Mean nearest-neighbour distance, bulk modulus and elastic constant C44 of crystals that contain vanadium

Listed: mean nearest-neighbour distance, bulk modulus and elastic constant C44 of 13 crystals that contain vanadium, computed with PBEsol in CP2K 2026.2.

| crystal | mean nearest-neighbour distance (Å) | bulk modulus (GPa) | C44 (GPa) |
|---|---|---|---|
| TaVC2 (P4/mmm) | 2.1452 | 332 | 191 |
| VB2 (P6/mmm) | 1.9100 | 300 | 239 |
| V2FeW (Heusler) | 2.5549 | 256 | 99 |
| V2FeMo (Heusler) | 2.5474 | 253 | 92 |
| Zr3VC4 (Pm-3m) | 2.2769 | 250 | 160 |
| VAlFe2 (Heusler) | 2.4476 | 238 | 146 |
| VFeP (half-Heusler) | 2.2938 | 234 | 128 |
| VCoSi (half-Heusler) | 2.3245 | 211 | 118 |
| VRuSb (half-Heusler) | 2.6042 | 176 | 41 |
| VCoSn (half-Heusler) | 2.5039 | 157 | 38 |
| VNiAs (half-Heusler) | 2.4116 | 154 | 48 |
| VFeBi (half-Heusler) | 2.5618 | 152 | 5 |
| VNiSb (half-Heusler) | 2.5406 | 135 | 47 |

Where the elastic constant C44 is higher, the bulk modulus is usually higher as well. Against this trend, the bulk modulus of VAlFe2 (238 GPa) is lower than that of V2FeW (256 GPa), even though the elastic constant C44 of VAlFe2 (146 GPa) is higher than that of V2FeW (99 GPa).